### Computed maximum atomic spin moments of crystals that contain lithium

PBE calculations with VASP were performed for 9 crystals that contain lithium, and the resulting maximum atomic spin moments are given in the table. The crystal structures were not relaxed in these calculations but taken from a prior relaxation with PBEsol. The values of the mean atomic mass are derived from the composition alone and are not results of the calculations.

```json
[
  {"crystal": "LiVF4", "structure": "I4_1md", "mean atomic mass (u)": 22.31, "max. spin moment of an atom (μB)": 1.9},
  {"crystal": "LiNiO2", "structure": "C2/m", "mean atomic mass (u)": 24.41, "max. spin moment of an atom (μB)": 0.7},
  {"crystal": "LiMg14Ti", "structure": "Amm2", "mean atomic mass (u)": 24.69, "max. spin moment of an atom (μB)": 0.7},
  {"crystal": "LiCuO2", "structure": "R-3m", "mean atomic mass (u)": 25.62, "max. spin moment of an atom (μB)": 0.9},
  {"crystal": "Li2CoGeO4", "structure": "P2/m", "mean atomic mass (u)": 26.18, "max. spin moment of an atom (μB)": 2.5},
  {"crystal": "LiMn2O3", "structure": "C2/c", "mean atomic mass (u)": 27.47, "max. spin moment of an atom (μB)": 4.0},
  {"crystal": "LiCr4AsO8", "structure": "I-4m2", "mean atomic mass (u)": 29.85, "max. spin moment of an atom (μB)": 2.7},
  {"crystal": "LiCr4SbO8", "structure": "I-4m2", "mean atomic mass (u)": 33.19, "max. spin moment of an atom (μB)": 2.7},
  {"crystal": "LiCr4BiO8", "structure": "I-4m2", "mean atomic mass (u)": 39.42, "max. spin moment of an atom (μB)": 2.7}
]
```

In most cases, the maximum atomic spin moment is larger where the mean atomic mass is higher. An exception is provided by LiMg14Ti and LiVF4: LiMg14Ti has the higher mean atomic mass (24.69 u against 22.31 u), yet its maximum atomic spin moment is smaller (0.7 μB against 1.9 μB).